Listed below are 11 crystals that contain gold together with their density of states near the Fermi level and volume per atom. All values were calculated with BEEF-vdW using VASP 6.6.1.

```
crystal	DOS within 0.2 eV of the Fermi level (states/eV per atom)	volume per atom (Å³)
NiAu (CsCl type)	1.589	14.703
AuPd3 (I4/mmm)	1.720	16.448
AuPt3 (I4/mmm)	1.486	16.533
AuPd (CsCl type)	0.787	17.252
AuPt (CsCl type)	0.894	17.274
Au3Pt (Cu3Au type)	0.473	17.879
NbAu2 (I4/mmm)	0.801	18.116
HfAu2 (I4/mmm)	0.556	18.983
YAu2 (I4/mmm)	0.391	21.751
Au4TeSe5 (I4/m)	0.453	22.610
CdAu2GeS4 (Amm2)	0.339	24.494
```

When the crystals are compared by density of states near the Fermi level, those with the higher values are mostly found to have a smaller volume per atom. AuPd3 and NiAu go against this. Although the density of states near the Fermi level of AuPd3 (1.720 states/eV per atom) is higher than that of NiAu (1.589 states/eV per atom), a larger volume per atom is obtained for AuPd3: 16.448 Å³ against 14.703 Å³.